This entry collects 16 point defects in crystals that contain silicon. For each one I list the distance to the site's neighbours and change in volume per atom, calculated in UPET 0.3.1 at the PET-MAD-S 1.6 level.

| crystal | crystal structure | defect | mean distance to neighbours (Å) | change in volume (%) |
|---|---|---|---|---|
| SiC | Cm | Al-doped, cell of 30 atoms | 1.970 | 1.23 |
| SiSn | I-4m2 | 6.67% B | 2.124 | −3.03 |
| SiGe | P-3m1 | Ga-doped, −1.2% biaxial strain in the (0001) plane, cell of 32 atoms | 2.385 | 0.30 |
| Si5Ge2C | Pmm2 | Sn-doped, cell of 32 atoms | 2.410 | 1.49 |
| SiGe2 | P3m1 | 8.33% Ga | 2.431 | 0.34 |
| NiSi2 | fluorite | Sb-doped, cell of 24 atoms | 2.450 | 4.62 |
| CoSi2 | fluorite | Pt-doped, cell of 24 atoms | 2.467 | 3.47 |
| Si7Ge3 | C2 | Sn-doped, cell of 30 atoms | 2.551 | 1.69 |
| NiPt3Si4 | P2_1/m | 12.5% Cu | 2.565 | −0.99 |
| SrAuSi3 | I4mm | Ag-doped, cell of 25 atoms | 2.570 | 0.29 |
| CaSiGe | R3m | 6.25% Sb | 2.641 | 0.79 |
| CaMg7Si4 | P-43m | Bi-doped, cell of 24 atoms | 2.857 | 2.73 |
| TaSiGe | P3_212 | Sn-doped, cell of 27 atoms | 2.876 | 3.10 |
| MoSi | P2_13 | 6.25% Bi | 2.895 | 2.84 |
| TiTaSi2 | Immm | Ge-doped, cell of 32 atoms | 2.896 | 0.97 |
| SrPtSi | P2_13 | 12.5% Ca | 3.628 | −0.87 |

I checked whether the change in volume per atom tracks the distance to the site's neighbours, and in this set it does not in any clear way. Sn-doped Si5Ge2C and Sb-doped NiSi2 have nearly the same distance to the site's neighbours (2.410 Å and 2.450 Å), but clearly different changes in volume per atom (1.49 % and 4.62 %).